Crystals that contain gallium: volume per atom, density and band gap

This table gives calculated values of the volume per atom, density and band gap for 7 crystals that contain gallium, obtained with PBE+SOC in VASP 6.6.1. No calculation is involved in the mean atomic mass, which follows from the composition given by the formula.

```
crystal    structure  mean atomic mass (u)  volume per atom (Å³)  density (g/cm³)  band gap (eV)
GaP      zinc blende                    50                 20.86              4.0          1.551
GaBPN           P3m1                    31                 12.02              4.3          0.411
AlGa2N3         P3m1                    35                 11.39              5.1          2.144
GaSb     zinc blende                    96                 30.05              5.3          0.000
Ga2InN3         P3m1                    49                 13.17              6.2          0.328
TiGa3         I4/mmm                    64                 15.92              6.7          0.000
GaRu       CsCl type                    85                 13.90             10.2          0.000
```

In most of the table, where the mean atomic mass is higher, the band gap is smaller. GaP and GaBPN run against this tendency. Although the mean atomic mass of GaP is higher, 50 u as against 31 u, its band gap (1.551 eV) is larger than that of GaBPN (0.411 eV).